**Films with (11-20) faces and their calculated ionisation energy, minimum direct gap and electron affinity**

The following values of ionisation energy, minimum direct gap and electron affinity were obtained from PBEsol+D3 calculations in SIESTA 5.4.2 for 14 films with (11-20) faces. The geometries used here come from a relaxation carried out beforehand with PBE.

```
crystal            crystal structure    film  ionisation energy (eV)  minimum direct gap (eV)  electron affinity (eV)
MgZn4SeS4(11-20)                 R3m   5.9 Å                     6.0                      2.9                   3.132
MgZn3Se2S2(11-20)               P3m1   6.0 Å                     5.9                      2.7                   3.201
MgCd2SeS2(11-20)                P3m1   4.2 Å                     6.1                      2.6                   3.494
MgZnO2(11-20)                   P3m1   9.9 Å                     5.5                      2.1                   3.475
AlInAsP(11-20)                   R3m   4.1 Å                     5.5                      2.0                   3.530
AlIn2P3(11-20)                  P3m1   8.2 Å                     5.4                      1.6                   3.947
Cd3Hg2SeS4(11-20)                R3m   6.4 Å                     5.6                      1.5                   4.081
Zn3CdO4(11-20)                  P3m1   5.0 Å                     5.7                      1.5                   4.239
ZnCdO2(11-20)                    R3m   5.1 Å                     5.4                      1.2                   4.266
Zn2CdO3(11-20)                  P3m1   6.7 Å                     5.8                      1.2                   4.688
GaAlSb2(11-20)                   R3m   8.8 Å                     4.6                      1.0                   3.884
InAlN2(11-20)                    R3m  10.0 Å                     5.2                      1.0                   4.279
AlGa4Sb5(11-20)                  R3m   8.8 Å                     4.5                      1.0                   3.859
AlIn2As2P(11-20)                P3m1   6.3 Å                     5.2                      0.7                   4.615
```

Crystals with a higher ionisation energy tend to have a larger minimum direct gap as well. An exception is found in Zn2CdO3(11-20) and MgZnO2(11-20): although the ionisation energy of Zn2CdO3(11-20) is higher (5.8 eV against 5.5 eV), its minimum direct gap is smaller than that of MgZnO2(11-20) (1.2 eV against 2.1 eV).